### Young's modulus and minimum optical phonon frequency in crystals that contain silicon, computed values

Calculated values only: Young's modulus and minimum optical phonon frequency of 16 crystals that contain silicon, obtained with the unnamed code at the PBEsol level.

| crystal | structure | Young's modulus (GPa) | min. optical phonon at Γ (cm⁻¹) |
|---|---|---|---|
| W2MoSi6 | Fmmm | 460 | 138.7 |
| HfWSi | I4mm | 211 | 135.3 |
| Ni3PdSi4 | Pm | 216 | 134.1 |
| ZrHfTa2Si2 | Fmm2 | 297 | 115.8 |
| In2SiGeO7 | Cm | 135 | 103.9 |
| CoPtSi2 | Pmc2_1 | 261 | 93.0 |
| Ti2Si3C5 | P3m1 | 234 | 87.0 |
| HfTi2WSi4 | Pmm2 | 190 | 69.1 |
| Si5Sn | P3m1 | 115 | 64.7 |
| Ca6SiBiN2 | Fm-3m | 111 | 64.2 |
| LaAuSi | P6_3mc | 112 | 50.6 |
| ZrSiO4 | P2 | 32 | 49.9 |
| Zn2SiGeSb4 | I-4 | 77 | 49.9 |
| CdCuAgSiS4 | I-4 | 65 | 44.8 |
| CdAg2SiTe4 | I-42m | 41 | 27.4 |
| Zr3Si3N8 | P-6 | 83 | -156.8 |

At 460 GPa, the Young's modulus of W2MoSi6 is the highest in the set, while ZrSiO4 sits at the bottom with 32 GPa. A higher Young's modulus tends to come with a higher minimum optical phonon frequency in this set. Zr3Si3N8 and ZrSiO4 go against this: Zr3Si3N8 has the higher Young's modulus (83 GPa against 32 GPa), yet its minimum optical phonon frequency is lower, -156.8 cm⁻¹ against 49.9 cm⁻¹. Averaged over the 3 crystals that contain tungsten, the Young's modulus is 287 GPa, against 137 GPa for the rest. Phonon table: frequencies listed as negative are imaginary. An imaginary frequency shows that this form of the structure is not stable.